Computed values for point defects in crystals that contain lithium: maximum atomic spin moment and maximum gap near the Fermi level

The table covers 9 point defects in crystals that contain lithium. Its columns give the maximum atomic spin moment and maximum gap near the Fermi level, as calculated with HSE06 in the unnamed code. Structure relaxation was done earlier, with PBE.

\begin{tabular}{lrrrr}
\hline
crystal & crystal structure & defect & max. spin moment of an atom (μB) & max. gap near the Fermi level (eV) \\
\hline
LiAuS & Fddd & S-on-Au antisite, cell of 24 atoms & 0.23 & 1.7 \\
Li2TaNbO6 & R3 & Hg-doped, cell of 40 atoms & 0.12 & 3.8 \\
Na4Li2MnCl8 & I4/mmm & Br-doped, cell of 30 atoms & 4.51 & 5.3 \\
Na2LiRh3O6 & C2/m & F-doped, cell of 36 atoms & 0.55 & 1.7 \\
Li3N & P6/mmm & Li vacancy (2-fold site), +1\% biaxial strain in the (0001) plane, cell of 31 atoms & 0.39 & 0.6 \\
LiSiNO & Pca2\_1 & Cd-doped, cell of 32 atoms & 0.10 & 3.7 \\
Li2MgMn3O8 & R-3m & Fe-doped, cell of 28 atoms & 2.69 & 3.1 \\
NaLiBrCl & R3m & Se-doped, −1.5\% biaxial strain in the (0001) plane, cell of 28 atoms & 0.53 & 4.1 \\
LiF & rock salt & F vacancy, cell of 53 atoms & 0.02 & 6.9 \\
\hline
\end{tabular}

No clear link between the maximum atomic spin moment and the maximum gap near the Fermi level appears in these data. The maximum gap near the Fermi level of the F vacancy in LiF is 6.9 eV. This is the largest value in the table. The maximum gap near the Fermi level of the Li vacancy in Li3N is the smallest, at 0.6 eV.